# Arsenic-doped crystals that contain silicon, with calculated substitution energy, distance to the site's neighbours and change in volume per atom

Each row holds one of 8 arsenic-doped crystals that contain silicon. The columns give the substitution energy, distance to the site's neighbours and change in volume per atom, calculated with PET-MAD-S 1.6 in UPET 0.3.1.

```
crystal	crystal structure	defect	substitution energy (eV)	mean distance to neighbours (Å)	change in volume (%)
PtSi	Pnma	As-doped, cell of 32 atoms	1.05	2.70	0.86
Pd2Si	P-62m	As-doped, cell of 27 atoms	0.78	2.64	1.10
NiSi	P2_13	As-doped, cell of 32 atoms	1.32	2.52	1.77
SiGe7	P3m1	As-doped, cell of 32 atoms	0.36	2.52	1.04
NiPdSi	Amm2	As-doped, cell of 27 atoms	1.03	2.46	1.04
Si9Ge	I-4	As-doped, cell of 40 atoms	0.07	2.43	-0.14
Si	diamond	As-doped, cell of 54 atoms	0.02	2.43	0.09
Si6GeC	R3	As-doped, cell of 32 atoms	0.05	2.27	-0.01
```

A larger distance to the site's neighbours tends to go with a higher substitution energy. The rule does not hold for every pair. Against the trend, the substitution energy of As-doped Pd2Si is lower than that of As-doped NiSi, at 0.78 eV against 1.32 eV. This holds although the distance to the site's neighbours of As-doped Pd2Si is larger, at 2.64 Å against 2.52 Å. Among these crystals, the distance to the site's neighbours is largest for As-doped PtSi (2.70 Å). It is smallest for As-doped Si6GeC (2.27 Å).

All defects are neutral. Their energies refer to atoms exchanged with the pure elements.